Computed minimum direct gaps for crystals that contain sulfur

Listed here are 19 crystals that contain sulfur with their minimum direct gaps, calculated with PBE0 in PySCF 2.15.1. All structures were first relaxed with PBEsol. The column for mean atomic mass is derived from the formula alone.

<table>
<tr><th>crystal</th><th>structure</th><th>minimum direct gap (eV)</th><th>mean atomic mass (u)</th></tr>
<tr><td>Hg2SeS</td><td>P3m1</td><td>0.52</td><td>128.1</td></tr>
<tr><td>Cd3TeS2</td><td>P3m1</td><td>1.26</td><td>88.2</td></tr>
<tr><td>Pb3Te2S</td><td>P-3m1</td><td>1.43</td><td>151.5</td></tr>
<tr><td>BaCu2S2</td><td>I4/mmm</td><td>1.54</td><td>65.7</td></tr>
<tr><td>CdHgS2</td><td>P-4m2</td><td>1.70</td><td>94.3</td></tr>
<tr><td>CdHgS2</td><td>Pmn2_1</td><td>1.73</td><td>94.3</td></tr>
<tr><td>Zn3TeS2</td><td>P3m1</td><td>1.78</td><td>64.6</td></tr>
<tr><td>CdSnS2</td><td>R-3m</td><td>1.82</td><td>73.8</td></tr>
<tr><td>SnS</td><td>Pnma</td><td>1.98</td><td>75.4</td></tr>
<tr><td>LiGaS2</td><td>P3m1</td><td>2.37</td><td>35.2</td></tr>
<tr><td>Cd4SeS3</td><td>Pm</td><td>2.47</td><td>78.1</td></tr>
<tr><td>BaSnS2</td><td>R-3m</td><td>2.65</td><td>80.0</td></tr>
<tr><td>CdS</td><td>wurtzite</td><td>2.73</td><td>72.2</td></tr>
<tr><td>K2BiSbS4</td><td>C2/m</td><td>2.89</td><td>67.1</td></tr>
<tr><td>InS</td><td>Pnnm</td><td>2.96</td><td>73.4</td></tr>
<tr><td>Zn3CdS4</td><td>Pm</td><td>3.45</td><td>54.6</td></tr>
<tr><td>Zn4SeS3</td><td>Pm</td><td>3.52</td><td>54.6</td></tr>
<tr><td>Rb2S</td><td>antifluorite</td><td>4.33</td><td>67.7</td></tr>
<tr><td>CaS</td><td>rock salt</td><td>5.23</td><td>36.1</td></tr>
</table>

At 5.23 eV, the minimum direct gap of CaS is the largest in the set. The minimum direct gap of Hg2SeS is the smallest, at 0.52 eV. Crystals with a larger minimum direct gap mostly have a lower mean atomic mass. An exception is BaSnS2. Its minimum direct gap is larger than that of BaCu2S2 (2.65 eV against 1.54 eV), but its mean atomic mass is higher: 80.0 u against 65.7 u. Rb2S and LiGaS2 likewise depart from the trend. Of the two, Rb2S has the larger minimum direct gap (4.33 eV and 2.37 eV). The mean atomic mass of Rb2S (67.7 u) is nonetheless higher than that of LiGaS2 (35.2 u). For the 3 crystals that contain mercury, the mean minimum direct gap is 1.32 eV, against 2.65 eV for the rest.